The Young's modulus, elastic constant C12, formation energy and Poisson's ratio given here for 9 crystals that contain zirconium are results of PET-OMAD-S calculations run in UPET 0.3.1.

\begin{tabular}{lrrrrr}
\hline
crystal & structure & Young's modulus (GPa) & C12 (GPa) & formation energy (eV/atom) & Poisson's ratio \\
\hline
ZrZnH6 & R-3m & 87 & 60.0 & -0.065 & 0.3512 \\
ZrOs & CsCl type & 244 & 134.1 & -0.520 & 0.3024 \\
Zr3Hf3RuN7 & I4mm & 359 & 210.2 & -1.619 & 0.2616 \\
ZrHf2TaN4 & R-3m & 345 & 147.8 & -1.746 & 0.2766 \\
ZrHfTiN3 & I4mm & 372 & 213.2 & -1.926 & 0.2511 \\
ZrHf3Al2C2 & P3m1 & 214 & 69.1 & -0.726 & 0.2131 \\
ZrHf2N4 & R3m & 307 & 133.8 & -1.747 & 0.2590 \\
Zr2HfCN2 & P3m1 & 366 & 127.4 & -1.681 & 0.2384 \\
ZrHf & R-3m & 55 & 79.7 & 0.045 & 0.4034 \\
\hline
\end{tabular}

Crystals with a higher formation energy tend to have a lower Young's modulus. Compared with ZrHf2N4, Zr3Hf3RuN7 goes against the tendency. Its formation energy is higher (-1.619 eV/atom against -1.747 eV/atom), but its Young's modulus is higher (359 GPa against 307 GPa). The 5 crystals that contain nitrogen have a mean formation energy of -1.744 eV/atom. The others have a mean formation energy of -0.317 eV/atom.